Calculated band gaps of crystals of three elements

Here are the calculated band gaps of 9 crystals of three elements. Method: rSCAN, run in GPAW. Before the calculations, the structures were relaxed with PBE. The mean atomic mass was not computed. It is taken from each formula.

```json
[
  {"crystal": "ZrSi3O8", "structure": "C222", "mean atomic mass (u)": 25.29, "band gap (eV)": 4.8},
  {"crystal": "MnCoB2", "structure": "Amm2", "mean atomic mass (u)": 33.87, "band gap (eV)": 0.0},
  {"crystal": "Si14GeSn", "structure": "P-42m", "mean atomic mass (u)": 36.53, "band gap (eV)": 0.5},
  {"crystal": "CaCdF4", "structure": "R-3m", "mean atomic mass (u)": 38.08, "band gap (eV)": 4.9},
  {"crystal": "Co3Ni2Ag", "structure": "P-3m1", "mean atomic mass (u)": 67.01, "band gap (eV)": 0.0},
  {"crystal": "In2PN", "structure": "P3m1", "mean atomic mass (u)": 68.66, "band gap (eV)": 0.0},
  {"crystal": "In6GeS", "structure": "P-6m2", "mean atomic mass (u)": 99.20, "band gap (eV)": 0.0},
  {"crystal": "ZnCdTe2", "structure": "P3m1", "mean atomic mass (u)": 108.25, "band gap (eV)": 1.1},
  {"crystal": "GaInTe2", "structure": "I222", "mean atomic mass (u)": 109.94, "band gap (eV)": 0.2}
]
```

Knowing the mean atomic mass of a crystal here does not tell much about its band gap. For the 3 crystals that contain indium, the band gap averages 0.1 eV. The remaining crystals average 1.9 eV.